Calculated maximum gap near the Fermi level and outward shift of the neighbours for point defects in crystals that contain tellurium

The table gives calculated values of the maximum gap near the Fermi level and outward shift of the neighbours for 6 point defects in crystals that contain tellurium. The calculations were done in the unnamed code with r2SCAN.

```
crystal     crystal structure                                             defect  max. gap near the Fermi level (eV)  mean outward shift of neighbours (Å)
SnPb4TeSe4                 Cm  Sn-on-Se antisite (site 2 of 4), cell of 30 atoms                                 0.2                                 0.000
Pb2TeSe                  C2/m  Se-on-Pb antisite (site 1 of 2), cell of 36 atoms                                 0.3                                −0.003
Ge3SnTe3Se                 Pm  Se-on-Te antisite (site 1 of 3), cell of 32 atoms                                 0.5                                −0.107
ZnBeTeSe                 Pmm2                       Te vacancy, cell of 31 atoms                                 2.1                                −0.119
Pb2TeO5                  C2/m  Te-on-Pb antisite (site 2 of 2), cell of 32 atoms                                 1.9                                −0.136
Sn4TeS7                     –  Sn vacancy (next to 6 S), sheet, cell of 35 atoms                                 1.0                                −0.249
```

As a rough trend, the outward shift of the neighbours is smaller for crystals whose maximum gap near the Fermi level is larger. An exception is the Te vacancy in ZnBeTeSe: its maximum gap near the Fermi level is larger than that of the Sn vacancy in Sn4TeS7 (2.1 eV against 1.0 eV), yet its outward shift of the neighbours is larger (−0.119 Å against −0.249 Å). The maximum gap near the Fermi level ranges from 0.2 eV for the Sn-on-Se antisite in SnPb4TeSe4 up to 2.1 eV for the Te vacancy in ZnBeTeSe. A mean maximum gap near the Fermi level of 0.6 eV is found for the 3 crystals that contain tin, while the other crystals have a mean of 1.4 eV.